### Calculated electron affinity, minimum direct gap and ionisation energy of films that contain aluminium

We look at 11 films that contain aluminium in this table. The columns hold the electron affinity, minimum direct gap and ionisation energy. Every value was calculated with VASP 6.6.1 using HSE03. Keep in mind where the structures come from. They were relaxed earlier with PBEsol.

\begin{tabular}{lrrrrr}
\hline
crystal & crystal structure & film & electron affinity (eV) & minimum direct gap (eV) & ionisation energy (eV) \\
\hline
Al5As3P2(010) & Cm & 5.9 Å & 5.04 & 0.99 & 5.79 \\
LiAlS2(11-20) & P3m1 & 9.4 Å & 3.48 & 3.36 & 6.55 \\
SrCaAl4Si4(11-20) & – & 8 Å, Ca at the surface & 3.34 & 1.24 & 4.16 \\
Al2GaSb2As(100) & Imm2 & 4.2 Å & 3.54 & 2.09 & 5.53 \\
AlCuSe2(110) & I-42d & 3.9 Å & 3.13 & 3.25 & 6.39 \\
Al3As2P(11-20) & P3m1 & 9.9 Å & 4.53 & 1.49 & 5.81 \\
AlInP2(11-20) & R3m & 4.0 Å & 3.52 & 2.72 & 6.07 \\
AlIn2Sb2As(11-20) & P3m1 & 6.6 Å & 4.55 & 0.84 & 5.13 \\
Al4Sb3As(010) & Cm & 10.7 Å & 4.33 & 1.29 & 5.26 \\
Al6SbAs2P3(100) & C2 & 12.0 Å & 4.30 & 1.33 & 5.62 \\
AlH3(010) & Pnnm & 11.0 Å & 3.11 & 3.79 & 6.82 \\
\hline
\end{tabular}

- A rough rule holds in this set. A larger minimum direct gap tends to come with a higher ionisation energy. Treat it as a tendency only.
- The trend does not hold for every pair. Compare Al2GaSb2As(100) with Al5As3P2(010). The minimum direct gap of Al2GaSb2As(100) is 2.09 eV, that of Al5As3P2(010) is 0.99 eV. But the ionisation energy of Al2GaSb2As(100) is lower, at 5.53 eV against 5.79 eV.
- For AlH3(010) the ionisation energy is 6.82 eV. No crystal in the table goes above that. For SrCaAl4Si4(11-20) it is 4.16 eV, and none goes below.